### Results for crystals that contain tellurium: mean nearest-neighbour distance and density

We calculate the mean nearest-neighbour distance and density of 10 crystals that contain tellurium with LDA, using SIESTA, and collect the values in the table below. The formula fixes the mean atomic mass, so this column does not depend on the calculations.

```
crystal,structure,mean nearest-neighbour distance (Å),density (g/cm³),mean atomic mass (u)
Mg6Te3SeS2,P-62m,2.742,4.248,55.98
Al2Te2Se,R-3m,2.680,5.300,77.63
In4GeP2Te,I-42m,2.600,5.332,90.18
InAgTeSe,I2_12_12_1,2.630,6.077,107.32
NbTeS,R3m,2.566,6.342,84.19
Ge2Sb2Te5,P-3m1,2.974,6.565,114.09
Ga2Te2Se,R-3m,2.720,6.595,94.72
ZrSnTe4,P2/m,2.881,6.710,120.06
Bi2Sb4Te7Se2,C2/m,3.010,7.025,130.41
InTlTe2,I4/mcm,2.998,7.739,143.60
```

The table shows a general tendency for the mean atomic mass to increase along with the mean nearest-neighbour distance, although not in every case. An exception is Mg6Te3SeS2: its mean nearest-neighbour distance of 2.742 Å is larger than that of In4GeP2Te (2.600 Å), while its mean atomic mass of 55.98 u is lower than that of In4GeP2Te (90.18 u). The mean nearest-neighbour distance ranges from 2.566 Å for NbTeS to 3.010 Å for Bi2Sb4Te7Se2.